Below are 11 crystals that contain gallium with their mean nearest-neighbour distance and formation energy, all calculated with MACE-MPA-0 using MACE.

| crystal | mean nearest-neighbour distance (Å) | formation energy (eV/atom) |
|---|---|---|
| AlGaBi2 (R3m) | 2.77 | 0.04 |
| Y2Ga8Co (P4/mmm) | 2.77 | -0.50 |
| NbGa3 (I4/mmm) | 2.68 | -0.31 |
| Mn3Ga (P6_3/mmc) | 2.58 | -0.07 |
| Ga2InAs3 (Imm2) | 2.52 | -0.30 |
| V12GaSi3 (Fm-3) | 2.38 | -0.40 |
| Sc3Ga2InN6 (C2/m) | 2.17 | -0.88 |
| LuGaO3 (Imm2) | 2.01 | -2.82 |
| Al2Ga4SbPN4 (Cm) | 2.00 | -0.39 |
| AlGa7N8 (P3m1) | 1.95 | -0.65 |
| AlGa2In3Cu6O12 (P-31m) | 1.92 | -1.43 |

AlGaBi2 has the highest formation energy in the table, 0.04 eV/atom. LuGaO3 has the lowest formation energy, -2.82 eV/atom. Crystals with a larger mean nearest-neighbour distance mostly have a higher formation energy. Compare Y2Ga8Co and Ga2InAs3: Y2Ga8Co has the larger mean nearest-neighbour distance (2.77 Å, 2.52 Å), but the lower formation energy (-0.50 eV/atom, -0.30 eV/atom).